Young's modulus, mean nearest-neighbour distance and density in crystals that contain gallium, computed values

This table holds the Young's modulus, mean nearest-neighbour distance and density of 6 crystals that contain gallium. The numbers come from HSE12s calculations run in the unnamed code.

```
crystal           Young's modulus (GPa)  mean nearest-neighbour distance (Å)  density (g/cm³)
Ga2Cu2TeS3 (C2)                    85.9                                2.347             4.84
GaCuTeS (Cc)                       80.2                                2.394             5.28
Ga2Cu2Te3S (C2)                    73.3                                2.441             5.58
AlGaCu2O4 (R-3m)                  193.7                                1.874             5.78
AlGaAg2O4 (R-3m)                  152.4                                1.985             6.87
AlGaAu2O4 (R-3m)                  195.4                                1.984            10.07
```

Compare the Young's modulus and mean nearest-neighbour distance columns. Mostly, where the Young's modulus is higher, the mean nearest-neighbour distance is smaller. Not all crystals follow it. AlGaAu2O4 has a higher Young's modulus than AlGaCu2O4, 195.4 GPa versus 193.7 GPa. Its mean nearest-neighbour distance, however, is larger: 1.984 Å versus 1.874 Å.

Going down a group gives this series: AlGaCu2O4 193.7 GPa, AlGaAg2O4 152.4 GPa, AlGaAu2O4 195.4 GPa. The Young's modulus shows no steady rise or fall. AlGaAu2O4 has the highest Young's modulus in the table, with 195.4 GPa. Ga2Cu2Te3S has the lowest Young's modulus, with 73.3 GPa.